Here we look at 6 crystals of two elements. Their Drude plasma energy and volume per atom were calculated with PBE+D3 in VASP and are given in the table.

```
crystal  structure  Drude plasma energy (eV)  volume per atom (Å³)
ZnAu     CsCl type                     9.410                 15.86
LiPb     CsCl type                     9.294                 21.66
InTe     rock salt                     6.608                 30.27
LaS      rock salt                     5.809                 24.73
LaTe     rock salt                     4.892                 33.26
SrLi     CsCl type                     4.616                 37.92
```

As a rule of thumb for this table, the Drude plasma energy is lower in crystals whose volume per atom is larger. The tendency does not hold everywhere. Compare InTe and LaS: the volume per atom is 30.27 Å³ for InTe and 24.73 Å³ for LaS, while the Drude plasma energy is 6.608 eV for InTe and 5.809 eV for LaS, so the Drude plasma energy of InTe is higher. Of the crystals in the table, SrLi has the largest volume per atom, at 37.92 Å³, and ZnAu has the smallest volume per atom, at 15.86 Å³.